Results for crystals of space group Pbcn: density, mean nearest-neighbour distance and lattice parameter c

The following table holds density, mean nearest-neighbour distance and lattice parameter c of 8 crystals of space group Pbcn, as computed with MACE-MPA-0+D3(BJ) in MACE 0.3.16.

| crystal | density (g/cm³) | mean nearest-neighbour distance (Å) | c (Å) |
|---|---|---|---|
| LaSbO4 | 6.0 | 2.0549 | 5.152 |
| TiO2 | 4.3 | 1.8693 | 4.903 |
| GeO2 | 6.2 | 1.8888 | 4.814 |
| SnS2 | 4.6 | 2.5242 | 6.331 |
| SnO2 | 6.9 | 2.0505 | 5.262 |
| TaAlO4 | 7.4 | 1.8966 | 4.786 |
| Al2O3 | 4.0 | 1.8638 | 4.941 |
| In2O3 | 7.3 | 2.1569 | 5.661 |

The mean nearest-neighbour distance spans from 1.8638 Å for Al2O3 to 2.5242 Å for SnS2. The lattice parameter c and the mean nearest-neighbour distance tend to rise together here: a larger lattice parameter c usually comes with a larger mean nearest-neighbour distance. Not every pair follows the pattern. For Al2O3 and TaAlO4, the lattice parameters c are 4.941 Å and 4.786 Å, so Al2O3 has the larger lattice parameter c, yet the mean nearest-neighbour distances are 1.8638 Å and 1.8966 Å, and the mean nearest-neighbour distance of Al2O3 is the smaller one.